The table lists the electron affinity, minimum direct gap and ionisation energy of 9 single layers, calculated with HSEsol in VASP 6.6.1. The structures used here were obtained from an earlier relaxation with PBEsol.

| crystal | electron affinity (eV) | minimum direct gap (eV) | ionisation energy (eV) |
|---|---|---|---|
| BN | 0.919 | 6.1 | 6.7 |
| NaBiCl4 | 4.521 | 3.9 | 8.2 |
| Y2MgH8 | 3.680 | 3.9 | 7.6 |
| SiS2 | 3.546 | 3.3 | 6.2 |
| TlI | 2.386 | 3.2 | 5.6 |
| AuBr | 3.082 | 3.0 | 6.0 |
| TaRhS4 | 5.370 | 1.0 | 6.4 |
| Zr3SnS8 | 6.338 | 0.8 | 7.1 |
| Ti3SnS8 | 6.106 | 0.4 | 6.5 |

A larger minimum direct gap mostly goes with a smaller electron affinity. NaBiCl4 departs from this trend: its minimum direct gap of 3.9 eV exceeds the 3.0 eV of AuBr, yet its electron affinity of 4.521 eV is larger than the 3.082 eV of AuBr. The mean minimum direct gap is 1.4 eV among the 4 crystals that contain sulfur and 4.0 eV among the others.